The table below gives the effective hole mass and band gap of 6 crystals that contain tin, all calculated with PBEsol in Quantum ESPRESSO 7.5. Band gaps calculated with PBEsol are usually smaller than measured ones. It should be borne in mind that calculations of this sort cannot establish whether all of these crystals can be made. Some exist only on paper.

```
crystal        structure  hole mass (mₑ)  band gap (eV)
HfTiSn2O6         P4/mmm             0.3            1.1
Hf3SnPb2O9        P4/mmm             0.5            2.1
Ti2SnPb3O9          Cmmm             0.5            2.3
ZrHfSn2Pb4O12       Amm2             0.6            2.3
Li8SnO6           P6_3cm             2.0            2.4
BaSrSnO4          Cmc2_1             2.0            2.8
```

There is a general tendency for the effective hole mass to be larger in crystals with a larger band gap.